Given below: lattice parameter c, Debye temperature, longitudinal speed of sound and formation energy of 10 crystals of space group I-42m. All values were calculated with HSE06, using VASP 6.6.1.

| crystal | c (Å) | elastic Debye temperature (K) | longitudinal speed of sound (km/s) | formation energy (eV/atom) |
|---|---|---|---|---|
| Al4CN2O | 8.95 | 880.9 | 10.3 | -1.4334 |
| Al4CSN2 | 9.17 | 816.8 | 9.9 | -0.9663 |
| Al4SeCN2 | 9.19 | 715.5 | 8.8 | -0.8309 |
| AlCd2AgS4 | 11.04 | 253.3 | 4.5 | -0.8224 |
| Mg2AlAgSe4 | 11.36 | 241.5 | 4.4 | -1.1016 |
| In2CdSiAs4 | 11.58 | 277.3 | 4.4 | -0.2870 |
| AlCd2AgSe4 | 11.61 | 206.1 | 3.8 | -0.7684 |
| Ca2InAgSe4 | 12.38 | 142.2 | 3.4 | -1.2279 |
| AlAgHg2Te4 | 12.62 | 166.1 | 3.1 | -0.3886 |
| AlCd2AgTe4 | 12.62 | 178.1 | 3.4 | -0.5427 |

Debye temperature: maximum 880.9 K (Al4CN2O), minimum 142.2 K (Ca2InAgSe4). Debye temperature and longitudinal speed of sound mostly rise together: a higher Debye temperature usually means a higher longitudinal speed of sound.

In2CdSiAs4 and AlCd2AgS4 go against this. In2CdSiAs4 has the higher Debye temperature (277.3 K against 253.3 K), yet its longitudinal speed of sound is lower: 4.4 km/s against 4.5 km/s. Average Debye temperature of the 3 crystals that contain carbon: 804.4 K. Of the others: 209.2 K. Down the group, the Debye temperature falls throughout: AlCd2AgS4 253.3 K, AlCd2AgSe4 206.1 K, AlCd2AgTe4 178.1 K.